The table lists the surface energy, mean nearest-neighbour distance, band gap and electron affinity of 8 films with (11-20) faces, calculated with r2SCAN in VASP.

\begin{tabular}{lrrrrrr}
\hline
crystal & crystal structure & film & surface energy (J/m²) & mean nearest-neighbour distance (Å) & band gap (eV) & electron affinity (eV) \\
\hline
Ba2PCl(11-20) & R-3m & 4.6 Å & 0.5 & 2.98 & 1.7 & 1.358 \\
ScCuTe2(11-20) & P3m1 & 6.4 Å & 0.5 & 2.64 & 0.7 & 4.312 \\
NaYS2(11-20) & R-3m & 4.0 Å & 0.8 & 2.61 & 3.6 & 2.244 \\
CdHgTeS(11-20) & R3m & 6.7 Å & 0.2 & 2.59 & 1.5 & 3.995 \\
Al2SbAs(11-20) & P3m1 & 12.5 Å & 0.6 & 2.50 & 1.3 & 3.818 \\
Ga2AsN(11-20) & P3m1 & 7.1 Å & 0.1 & 2.03 & 0.9 & 4.305 \\
InAlN2(11-20) & R3m & 5.0 Å & 1.8 & 1.89 & 0.8 & 4.246 \\
LiBC(11-20) & P6\_3/mmc & 5.5 Å & 2.8 & 1.70 & 1.1 & 3.153 \\
\hline
\end{tabular}

The largest band gap is found for NaYS2(11-20) and the smallest for ScCuTe2(11-20), with 3.6 eV and 0.7 eV. In most cases, a crystal with a larger electron affinity has a smaller band gap. CdHgTeS(11-20) runs against this: its electron affinity is larger than that of LiBC(11-20) (3.995 eV against 3.153 eV), yet its band gap is larger (1.5 eV against 1.1 eV).